# Table of crystals that contain oxygen with their heat capacity at 300 K, density, entropy at 298 K and longitudinal speed of sound

I calculated the heat capacity at 300 K, density, entropy at 298 K and longitudinal speed of sound for 7 crystals that contain oxygen with PET-OMAD-S, using UPET 0.3.1, and put the results in the table below.

\begin{tabular}{lrrrr}
\hline
crystal & isobaric heat capacity at 300 K (J/(K·mol of atoms)) & density (g/cm³) & entropy at 298 K (J/(K·mol of atoms)) & longitudinal speed of sound (km/s) \\
\hline
LiO (P6\_3/mmc) & 19 & 2.387 & 15.03 & 7.92 \\
YScSi2O7 (C2) & 17 & 3.764 & 16.18 & 7.75 \\
YNbO4 (C2/c) & 19 & 5.629 & 18.98 & 6.48 \\
AlInO3 (R3c) & 18 & 6.169 & 16.30 & 6.98 \\
Ba2SnO4 (I4/mmm) & 22 & 6.664 & 27.97 & 5.10 \\
AlBiO3 (R3c) & 19 & 8.557 & 20.45 & 5.26 \\
GaAuO2 (P6\_3/mmc) & 20 & 10.378 & 23.36 & 4.89 \\
\hline
\end{tabular}

The longitudinal speed of sound and the density tend to move in opposite directions here. Where the longitudinal speed of sound is higher, the density is usually lower. It doesn't hold for AlInO3 and YNbO4. With 6.98 km/s against 6.48 km/s, AlInO3 has the higher longitudinal speed of sound of the two, yet its density (6.169 g/cm³) is higher than that of YNbO4 (5.629 g/cm³). Of all the crystals listed, GaAuO2 has the highest density and LiO the lowest density: 10.378 g/cm³ and 2.387 g/cm³, respectively.